**Mercury-doped crystals: computed change in volume per atom and distance to the site's neighbours**

For 8 mercury-doped crystals we compute the change in volume per atom and distance to the site's neighbours with MACE-MPA-0 in MACE. The table gives the values.

| crystal | crystal structure | defect | change in volume (%) | mean distance to neighbours (Å) |
|---|---|---|---|---|
| Ga2In3As4P | R3m | Hg-doped, cell of 30 atoms | 0.0 | 2.625 |
| Zn2Cd2SeS3 | R3m | Hg-doped, cell of 48 atoms | 0.1 | 2.570 |
| ScAl2N3 | P6_3mc | Hg-doped, cell of 36 atoms | 0.5 | 2.218 |
| NaBiO3 | R-3 | Hg-doped, cell of 30 atoms | 0.6 | 2.456 |
| CdAg2SnSeS3 | Cm | Hg-doped, cell of 32 atoms | 0.8 | 2.638 |
| Al6SbAs5 | P3m1 | Hg-doped, cell of 48 atoms | 1.3 | 2.659 |
| Al2AsP | P3m1 | Hg-doped, cell of 36 atoms | 1.5 | 2.648 |
| Cu2ZnSnSe4 | I-4 | Hg-doped, cell of 32 atoms | 2.6 | 2.686 |

Sorting by change in volume per atom, we find that the distance to the site's neighbours mostly rises along with it. A case that does not fit is the comparison of Hg-doped ScAl2N3 (change in volume per atom 0.5 %, distance to the site's neighbours 2.218 Å) with Hg-doped Ga2In3As4P (change in volume per atom 0.0 %, distance to the site's neighbours 2.625 Å), where the larger change in volume per atom is accompanied by a smaller distance to the site's neighbours.